Maximum gap near the Fermi level, change in volume per atom and substitution energy in fluorine-doped crystals

Using VASP 6.6.1 and the PBEsol method, we computed the maximum gap near the Fermi level, change in volume per atom and substitution energy for 14 fluorine-doped crystals, and the table gathers them in one place.

| crystal | crystal structure | defect | max. gap near the Fermi level (eV) | change in volume (%) | substitution energy (eV) |
|---|---|---|---|---|---|
| Si3GeO8 | Cmmm | F-doped, cell of 24 atoms | 2.73 | 3.7 | 2.7 |
| Al2SiO5 | Pnma | F-doped, cell of 32 atoms | 4.49 | 2.6 | 3.6 |
| Si3SnO8 | Cmmm | F-doped, cell of 48 atoms | 2.99 | 2.3 | 2.1 |
| Mg3Zn5O8 | Pm | F-doped, cell of 32 atoms | 1.39 | 2.0 | 0.5 |
| MgZnO2 | Pmmn | F-doped, −2% biaxial strain in the (010) plane, cell of 32 atoms | 2.27 | 2.0 | 1.4 |
| SnSiO4 | P2_1 | F-doped, cell of 24 atoms | 2.71 | 1.9 | 1.3 |
| MgZn5O6 | P3m1 | F-doped, cell of 36 atoms | 0.60 | 1.8 | 0.3 |
| TaNbO5 | Pmc2_1 | F-doped, cell of 28 atoms | 2.00 | 1.1 | 0.0 |
| SrTiO3 | P4/mbm | F-doped, cell of 30 atoms | 1.94 | 0.7 | −0.4 |
| ZrHfO4 | Pc | F-doped, cell of 24 atoms | 3.77 | 0.7 | 1.3 |
| BaZrO3 | I4/mcm | F-doped, cell of 30 atoms | 3.16 | 0.6 | 0.6 |
| Ba2ZrHfO6 | P4/mmm | F-doped, cell of 30 atoms | 3.33 | 0.6 | 1.0 |
| NbNO | P2_1/c | F-doped, cell of 24 atoms | 1.56 | 0.5 | 0.1 |
| BaSrTi2O6 | Amm2 | F-doped, cell of 30 atoms | 1.91 | 0.2 | −0.6 |

There is a general tendency in the table for a higher substitution energy to go along with a larger maximum gap near the Fermi level. Compare F-doped MgZnO2 and F-doped BaZrO3: the substitution energy is higher for F-doped MgZnO2 (1.4 eV, against 0.6 eV), while the maximum gap near the Fermi level is smaller (2.27 eV, against 3.16 eV).

Likewise, when F-doped Si3GeO8 is compared with F-doped ZrHfO4, the substitution energy is higher for F-doped Si3GeO8 (2.7 eV, against 1.3 eV for F-doped ZrHfO4), but the maximum gap near the Fermi level of F-doped Si3GeO8 is smaller than that of F-doped ZrHfO4, with 2.73 eV against 3.77 eV. No crystal here exceeds F-doped Al2SiO5 in maximum gap near the Fermi level, which reaches 4.49 eV, and none falls below F-doped MgZn5O6, at 0.60 eV. If we separate the 3 crystals that contain zinc from the rest, the mean maximum gap near the Fermi level comes to 1.42 eV for that group and 2.78 eV for the others.

All defects are treated as neutral, with energies given for atoms exchanged with the pure elements.